**Computed data for crystals that contain sulfur: mean nearest-neighbour distance and density**

The table lists the calculated mean nearest-neighbour distance and density of 11 crystals that contain sulfur, obtained with rVV10 in the unnamed code. The mean atomic mass follows from the formula and is not a calculated result.

\begin{tabular}{lrrrr}
\hline
crystal & structure & mean nearest-neighbour distance (Å) & density (g/cm³) & mean atomic mass (u) \\
\hline
SnTeS & P3m1 & 2.8213 & 5.50 & 92.79 \\
GaIn3Se3S & P3m1 & 2.6223 & 4.94 & 85.39 \\
Zr3Te2Se2S2 & C2 & 2.6871 & 5.02 & 83.44 \\
Ta2Sn2TeSeS6 & P3m1 & 2.5966 & 5.91 & 83.19 \\
Ge2SeS & P2\_1/m & 2.5202 & 4.50 & 64.07 \\
NaInS & Pma2 & 2.6399 & 3.38 & 56.62 \\
Sc2Ge2Se2S3 & P3m1 & 2.6763 & 4.01 & 54.37 \\
LiInS & Pma2 & 2.6264 & 3.85 & 51.27 \\
Ga2S3 & R-3m & 2.4431 & 3.99 & 47.13 \\
MgS & Cmcm & 2.5608 & 2.29 & 28.18 \\
H6C13S4 & P-1 & 1.2934 & 1.67 & 12.63 \\
\hline
\end{tabular}

Among these crystals, SnTeS has the largest mean nearest-neighbour distance, at 2.8213 Å, and H6C13S4 the smallest mean nearest-neighbour distance, at 1.2934 Å. A larger mean nearest-neighbour distance mostly goes with a higher mean atomic mass. Compared with GaIn3Se3S, Sc2Ge2Se2S3 has the larger mean nearest-neighbour distance (2.6763 Å against 2.6223 Å), yet its mean atomic mass is lower, at 54.37 u against 85.39 u. LiInS and Ge2SeS also run counter to the trend, with mean nearest-neighbour distance values of 2.6264 Å and 2.5202 Å but mean atomic mass values of 51.27 u and 64.07 u, respectively, i.e., a larger mean nearest-neighbour distance but a lower mean atomic mass for LiInS. Whether every crystal listed can be synthesized is not established by these calculations. Some are known only on paper.